### Calculated density, entropy at 298 K, linear thermal expansion coefficient at 300 K and Grüneisen parameter of crystals of space group P-4m2

We calculate density, entropy at 298 K, linear thermal expansion coefficient at 300 K and Grüneisen parameter for 9 crystals of space group P-4m2 with PBEsol, using VASP, and list them below.

\begin{tabular}{lrrrr}
\hline
crystal & density (g/cm³) & entropy at 298 K (J/(K·mol of atoms)) & linear thermal expansion at 300 K (×10⁻⁶/K) & Grüneisen parameter at 300 K \\
\hline
Si3Ge & 3.155 & 22.6 & 3 & 0.5 \\
GaIn3As4 & 5.523 & 37.8 & 6 & 0.7 \\
SiGe2C & 4.727 & 21.6 & 5 & 0.7 \\
B2AsN & 4.854 & 11.0 & 5 & 1.2 \\
Li2MgZnAs2 & 3.853 & 28.4 & 16 & 1.3 \\
Li2ZnCdAs2 & 5.090 & 32.3 & 16 & 1.3 \\
Hf2Ni2GeSn & 10.688 & 31.9 & 8 & 1.6 \\
Hf2SiGeS2 & 8.763 & 27.1 & 8 & 1.6 \\
YScPt2Sb2 & 9.615 & 36.5 & 9 & 1.8 \\
\hline
\end{tabular}

The density ranges from 3.155 g/cm³ for Si3Ge to 10.688 g/cm³ for Hf2Ni2GeSn. As a rule, where the Grüneisen parameter is larger, the density is higher too. Not every pair follows the rule. The Grüneisen parameter of Li2MgZnAs2 is larger than that of GaIn3As4, 1.3 against 0.7, yet its density, 3.853 g/cm³, is lower than that of GaIn3As4, 5.523 g/cm³. These calculations do not show whether all of these crystals can be made. Some exist only on paper.